## The interlayer binding energy, mean nearest-neighbour distance and layer spacing of sheets that contain indium from calculation

Gathered in the table are 7 sheets that contain indium, together with their interlayer binding energy, mean nearest-neighbour distance and layer spacing as calculated with UPET using PET-OMAD-S+D3(BJ).

<table>
<tr><th>crystal</th><th>form</th><th>binding energy of the two layers (J/m²)</th><th>mean nearest-neighbour distance (Å)</th><th>layer spacing (Å)</th></tr>
<tr><td>InTe</td><td>parallel, Te over In</td><td>0.4954</td><td>2.782</td><td>8.4316</td></tr>
<tr><td>In2S3</td><td>turned 180°, S over S</td><td>0.3196</td><td>2.556</td><td>9.3681</td></tr>
<tr><td>InSe</td><td>turned 180°, Se over In</td><td>0.4843</td><td>2.626</td><td>8.1178</td></tr>
<tr><td>GaInS2</td><td>turned 180°, S over a hollow</td><td>0.4487</td><td>2.418</td><td>7.6092</td></tr>
<tr><td>GaInTe2</td><td>turned 180°, Te over In</td><td>0.4969</td><td>2.658</td><td>8.3064</td></tr>
<tr><td>InBiTe2Se</td><td>turned 180°, Te over In</td><td>0.6914</td><td>2.916</td><td>9.5179</td></tr>
<tr><td>GaInTeSe</td><td>parallel, Se over Ga</td><td>0.5018</td><td>2.610</td><td>8.0439</td></tr>
</table>

The highest interlayer binding energy in the set belongs to InBiTe2Se (0.6914 J/m²), and the lowest to In2S3 (0.3196 J/m²). In most of these crystals a larger mean nearest-neighbour distance is matched by a higher interlayer binding energy, although this holds as a tendency rather than a rule. One departure from the trend concerns InTe and GaInTeSe. Although the mean nearest-neighbour distance of InTe is larger, at 2.782 Å compared with 2.610 Å, its interlayer binding energy is lower, 0.4954 J/m² against 0.5018 J/m².